**Table of distance to the site's neighbours, change in volume per atom and maximum atomic spin moment for point defects in crystals that contain selenium**

Values of distance to the site's neighbours, change in volume per atom and maximum atomic spin moment for 7 point defects in crystals that contain selenium. They were calculated in the unnamed code with rVV10.

```
crystal     crystal structure                      defect  mean distance to neighbours (Å)  change in volume (%)  max. spin moment of an atom (μB)
In2SeS                 P6_3mc   N-doped, cell of 32 atoms                            2.194                 -2.08                              0.36
NbSe2                P6_3/mmc   V-doped, cell of 24 atoms                            2.582                 -0.40                              1.33
GaSe                 P6_3/mmc  Ni-doped, cell of 32 atoms                            2.352                 -1.18                              0.68
GeSe                     Pnma  Re-doped, cell of 32 atoms                            2.539                 -3.06                              0.77
InSe                      R3m  Pt-doped, cell of 28 atoms                            2.540                 -1.18                              0.35
NbWSe4                  P-6m2  Fe-doped, cell of 24 atoms                            2.514                 -0.72                              1.65
Mo4Te4Se3S               P3m1  Fe-doped, cell of 48 atoms                            2.674                 -0.33                              1.95
```

A larger change in volume per atom mostly goes with a larger maximum atomic spin moment in this table. Compare Pt-doped InSe with Re-doped GeSe. Pt-doped InSe has the larger change in volume per atom (-1.18 % against -3.06 %), but its maximum atomic spin moment is smaller (0.35 μB against 0.77 μB).